We calculated the gap between filled and empty levels and maximum atomic spin moment of 11 point defects in crystals that contain silicon. The method was r2SCAN+rVV10, and the runs were done in the unnamed plane-wave code. One point on the geometry. The structures come from an earlier relaxation with r2SCAN.

| crystal | crystal structure | defect | gap between filled and empty levels (eV) | max. spin moment of an atom (μB) |
|---|---|---|---|---|
| Si2GeO6 | C2 | Ge vacancy, cell of 35 atoms | 1.409 | 0.689 |
| SiGe3O8 | C2 | Ge vacancy (site 2 of 2), cell of 23 atoms | 1.576 | 0.847 |
| Ti2Pt2SiGe | P-4m2 | Cu-doped, cell of 24 atoms | 0.000 | 0.143 |
| Al2SiGeO7 | Cm | Sb-doped, cell of 44 atoms | 1.120 | 0.165 |
| SiGeSnN4 | P2_1/m | Ga-doped, cell of 28 atoms | 0.000 | 0.246 |
| SiC | P6_3mc | C interstitial, cell of 73 atoms | 0.562 | 0.240 |
| LuScSi2O7 | C2 | Si vacancy, cell of 32 atoms | 0.982 | 0.871 |
| LiSiBO4 | I-4 | Ni-doped, cell of 35 atoms | 1.740 | 1.899 |
| MgZnSiO4 | Imma | In-doped, cell of 56 atoms | 0.000 | 0.056 |
| SiS2 | – | 4.17% Ga, sheet | 0.000 | 0.134 |
| MgCdSiSnO6 | R3 | Cd-on-Sn antisite, cell of 70 atoms | 0.433 | 0.245 |

The gap between filled and empty levels and the maximum atomic spin moment tend to move together. A larger gap between filled and empty levels usually comes with a larger maximum atomic spin moment. There can be exceptions. Sb-doped Al2SiGeO7 and Ga-doped SiGeSnN4 break the pattern. The gap between filled and empty levels of Sb-doped Al2SiGeO7 is larger: 1.120 eV against 0.000 eV. But its maximum atomic spin moment is smaller: 0.165 μB against 0.246 μB. 7 of the crystals contain oxygen. Their average gap between filled and empty levels comes to 1.037 eV. The other crystals average 0.141 eV.